The table below covers 10 crystals of space group Cmmm. The Young's modulus, density and mean nearest-neighbour distance in it were calculated with PET-MAD-S 1.6, using UPET 0.3.1. Keep in mind that the mean atomic mass comes from the formula, not from the calculations.

```
crystal    Young's modulus (GPa)  density (g/cm³)  mean nearest-neighbour distance (Å)  mean atomic mass (u)
WSiO4                        467             8.21                                 1.81                    46
W4C3                         463            16.46                                 2.15                   110
Ti3CN2                       412             5.20                                 2.13                    31
ZrHf5C2N4                    381            12.24                                 2.26                    89
ReMoO6                       268             5.37                                 1.87                    47
InWO4                        231             8.43                                 1.98                    60
Sr4RuMoO8                    190             5.81                                 2.11                    48
Nb3Cu                        120             8.58                                 2.70                    86
Zn6Te5Se                      76             6.72                                 2.76                    92
Cd6Te5Se                      67             7.03                                 2.95                   116
```

Now compare mean nearest-neighbour distance with Young's modulus: crystals with a larger mean nearest-neighbour distance mostly have a lower Young's modulus. Not every crystal fits, though. W4C3 has a mean nearest-neighbour distance of 2.15 Å against 1.87 Å for ReMoO6, but its Young's modulus, at 463 GPa, is higher than the 268 GPa of ReMoO6. If you look at Ti3CN2 and Sr4RuMoO8, the mean nearest-neighbour distance is close, 2.13 Å versus 2.11 Å, but the Young's modulus is 412 GPa versus 190 GPa, which is a clear difference. For the Young's modulus, the 3 crystals that contain carbon give a mean of 419 GPa, and all the others a mean of 203 GPa.